A table of formation energy and volume per atom for crystals that contain tellurium

Below you will find 10 crystals that contain tellurium, together with their formation energy and volume per atom. These numbers were calculated using GPAW 26.7.0 and PBEsol.

```
crystal       structure  formation energy (eV/atom)  volume per atom (Å³)
Ge2Sb2Te5            Cm                       -0.06                 29.69
Ge2BiSbTe5           Cm                       -0.08                 30.46
GeTe                R3m                       -0.11                 25.99
Hg4TeSeS2          P3m1                       -0.18                 28.57
ZnPbTe2             R3m                       -0.21                 35.40
Ge2Sn4Te3Se3       P2/m                       -0.26                 26.92
SnTe          rock salt                       -0.28                 30.92
HgPb2TeS2          P3m1                       -0.30                 29.98
Cs2HgTe2           Pbam                       -0.76                 46.75
Y2Pt2SiTe           R3m                       -1.09                 22.16
```

The highest formation energy in this table is that of Ge2Sb2Te5, -0.06 eV/atom, while the lowest is that of Y2Pt2SiTe, -1.09 eV/atom. There is no clear link between the formation energy and the volume per atom among these crystals. Splitting the table in two is useful here: the 4 crystals that contain germanium average -0.13 eV/atom in formation energy, and the others average -0.47 eV/atom.

Bear in mind that these calculations cannot show whether every one of these crystals can be made. Some of them exist only on paper.